# Overview of density and mean nearest-neighbour distance for crystals that contain carbon

I've put the density and mean nearest-neighbour distance of 16 crystals that contain carbon into the table below. The figures come from MACE-MPA-0 calculations run in MACE. I worked out the mean atomic mass from each formula, so it isn't a product of the calculations.

```
crystal     structure  density (g/cm³)  mean atomic mass (u)  mean nearest-neighbour distance (Å)
Sc2CO            R-3m             4.04                  29.5                               2.2807
Sc3FeC4          Immm             4.46                  29.8                               1.8669
GeSiC2           P3m1             4.52                  31.2                               1.9353
ZrSi3Ge2C2         Cm             4.76                  43.1                               2.0601
Ti5CN4           R-3m             5.28                  30.7                               2.1189
ZrC               R3m             5.36                  51.6                               2.1736
SrNb3C6           R3m             5.72                  43.8                               1.7455
LuAl3C3      P6_3/mmc             5.72                  41.7                               2.0844
Zr2SiC           Pmmn             5.77                  55.6                               2.3706
CrFeCN           P3m1             6.07                  33.5                               1.8931
Zr2CN          P4/nmm             6.81                  52.1                               2.2960
ZrNb3C4          Cmmm             7.36                  52.2                               2.2603
NbRuCN           P3m1             8.26                  55.0                               2.0977
Hf2Ti3CN4         R3m             8.92                  56.9                               2.1780
TaMoCN           Pmm2            11.80                  75.7                               2.1956
Ta5NbC6           P-6            12.03                  89.1                               2.1484
```

Ta5NbC6 has the highest density in the table, at 12.03 g/cm³, and Sc2CO the lowest, at 4.04 g/cm³. There is a general tendency for the density to be higher where the mean atomic mass is higher. There are exceptions, such as ZrC compared with CrFeCN. The mean atomic mass is higher for ZrC, at 51.6 u rather than 33.5 u, and yet the density is lower, at 5.36 g/cm³ rather than 6.07 g/cm³. The lower density of ZrC despite its heavier atoms comes down to volume. Each atom occupies 15.982 Å³, while in CrFeCN the figure is 9.158 Å³. Averaged over the 4 crystals that contain niobium, the density is 8.34 g/cm³. For the others it is 6.13 g/cm³. It is worth keeping in mind that some of these crystals exist only on paper, and calculations of this sort don't reveal which can be made.